**Table of volume per atom and formation energy for crystals of three elements**

Below are volume per atom and formation energy for 11 crystals of three elements. They come from calculations with LDA, carried out in the unnamed code.

```
crystal    structure  volume per atom (Å³)  formation energy (eV/atom)
Si4Ge3C         P3m1                  17.9                        0.28
CoNi3Si8      I4/mmm                  12.5                       −0.54
Sb2SeO2       I4/mmm                  16.2                       −1.07
As2SeO2       I4/mmm                  13.6                       −0.72
VAlO3            R3c                   9.0                       −2.89
Nb3Co7Mo3        R3m                  12.4                       −0.20
TiSi5N8          I-4                   9.9                       −1.34
Hg6As3P         R-3m                  24.7                        0.32
TaVNi4          Pmmn                  11.6                       −0.29
HfTiO4         P-4m2                  10.0                       −3.52
Bi2SeO2       I4/mmm                  17.8                       −1.17
```

Crystals with a higher formation energy tend to have a larger volume per atom as well, though not in every case. Compare Nb3Co7Mo3 and Bi2SeO2: formation energy −0.20 eV/atom and −1.17 eV/atom, volume per atom 12.4 Å³ and 17.8 Å³. Here the crystal with the higher formation energy has the smaller volume per atom, against the trend.